### Calculated Fermi velocity, basal-plane product of resistivity and mean free path and density of states near the Fermi level of crystals of two elements

Using FLEUR at the LDA (VWN) level, we obtain the Fermi velocity, basal-plane product of resistivity and mean free path and density of states near the Fermi level of 8 crystals of two elements, listed in the table. A relaxation with PBEsol precedes these calculations and fixes the structures.

\begin{tabular}{lrrr}
\hline
crystal & mean Fermi velocity (×10⁵ m/s) & basal-plane product of resistivity and mean free path (×10⁻¹⁶ Ω m²) & DOS within 0.2 eV of the Fermi level (states/eV per atom) \\
\hline
WC (WC type) & 5.331 & 22.73 & 0.150 \\
MoC (WC type) & 5.664 & 15.05 & 0.212 \\
MoP (WC type) & 6.291 & 12.31 & 0.385 \\
TiH2 (I4/mmm) & 2.456 & 15.62 & 0.388 \\
MoSb (WC type) & 5.215 & 14.70 & 0.488 \\
NiMo (P4/mmm) & 4.018 & 4.66 & 1.042 \\
CuIr (WC type) & 3.026 & 5.89 & 1.186 \\
CuIr (P4/mmm) & 3.538 & 4.02 & 1.480 \\
\hline
\end{tabular}

The basal-plane product of resistivity and mean free path is largest for WC, at 22.73 ×10⁻¹⁶ Ω m², and smallest for CuIr (P4/mmm), at 4.02 ×10⁻¹⁶ Ω m². Sorting by basal-plane product of resistivity and mean free path, we find that the density of states near the Fermi level mostly falls as the basal-plane product of resistivity and mean free path rises. A comparison of TiH2 and MoC runs against this tendency. TiH2 has the larger basal-plane product of resistivity and mean free path of the two (15.62 ×10⁻¹⁶ Ω m² against 15.05 ×10⁻¹⁶ Ω m²), while its density of states near the Fermi level (0.388 states/eV per atom) is higher than that of MoC (0.212 states/eV per atom).